Below, maximum gap near the Fermi level and maximum atomic spin moment for 15 point defects in crystals that contain oxygen. All of it was calculated in SIESTA at the PBE level. Structure relaxation was done first, with PBEsol, and the values here build on those structures.

| crystal | crystal structure | defect | max. gap near the Fermi level (eV) | max. spin moment of an atom (μB) |
|---|---|---|---|---|
| CuRhO2 | R-3m | Ni-doped, cell of 28 atoms | 0.4 | 0.53 |
| HfSnO4 | Cmmm | 12.5% N, −0.8% biaxial strain in the (010) plane | 0.8 | 0.70 |
| AlGaIn2O6 | P-6m2 | Pb-doped, cell of 30 atoms | 0.9 | 0.22 |
| GeSnO4 | Pmn2_1 | Ge vacancy, cell of 23 atoms | 0.9 | 0.73 |
| YVO4 | I4_1/amd | V vacancy, cell of 35 atoms | 1.1 | 0.38 |
| Nb2O5 | – | Nb vacancy (5-fold site), sheet, cell of 27 atoms | 1.5 | 0.71 |
| ZnBe2CdO4 | Pm | Be vacancy (site 1 of 2), cell of 31 atoms | 1.5 | 0.53 |
| Zn3BeO4 | I-42m | Be vacancy, cell of 31 atoms | 1.6 | 0.35 |
| LiAlO2 | P4_12_12 | Al interstitial, cell of 33 atoms | 1.7 | 0.22 |
| Al2GaInO6 | Cm | Al vacancy (4-fold site), cell of 29 atoms | 2.0 | 0.58 |
| Sc3Zn2InO8 | Cm | Zn vacancy (site 1 of 2), cell of 27 atoms | 2.5 | 0.57 |
| ZrTiO4 | P2/c | Zr vacancy, cell of 35 atoms | 2.8 | 0.00 |
| LaAlO3 | Imma | Zr-doped, cell of 40 atoms | 3.1 | 0.62 |
| Zr2HfGeO8 | Pm | Nb-doped, cell of 24 atoms | 3.5 | 0.63 |
| SiO2 | P4_12_12 | Bi-doped, cell of 24 atoms | 4.0 | 0.29 |

The largest maximum atomic spin moment belongs to the Ge vacancy in GeSnO4, at 0.73 μB, and the smallest maximum atomic spin moment to the Zr vacancy in ZrTiO4, at 0.00 μB. Knowing the maximum gap near the Fermi level here tells you little about the maximum atomic spin moment.